Listed here are the volume per atom, net spin moment per atom and density of 11 crystals that contain silicon, each value calculated with PBEsol in the unnamed code.

| crystal | structure | volume per atom (Å³) | net moment per atom (μB) | density (g/cm³) |
|---|---|---|---|---|
| MnSiN2 | Pna2_1 | 10.4 | 0.00 | 4.44 |
| FeCo3Si2 | Cm | 10.5 | 0.65 | 7.63 |
| FeCo3Si3Ge | R3 | 10.9 | 0.11 | 7.39 |
| Co5Si3Ge2 | C2/m | 11.1 | 0.19 | 7.86 |
| MnNiSi | P6_3/mmc | 11.1 | 0.77 | 7.07 |
| Fe2SiGe | P2_1 | 11.5 | 0.45 | 7.70 |
| Fe4SiGe3 | R3 | 11.8 | 0.49 | 8.25 |
| Ni4Pd3Si | Pm | 12.1 | 0.13 | 9.96 |
| HfVSiC | R3m | 13.3 | 0.09 | 8.43 |
| CrMoSi2S2 | P2/m | 16.2 | 0.16 | 4.58 |
| PrZn3Si2 | P6/mmm | 16.9 | 0.38 | 6.45 |

The density and the net spin moment per atom do not appear to be related in any clear way here. Of the crystals listed, MnNiSi has the largest net spin moment per atom (0.77 μB) and MnSiN2 the smallest net spin moment per atom (0.00 μB).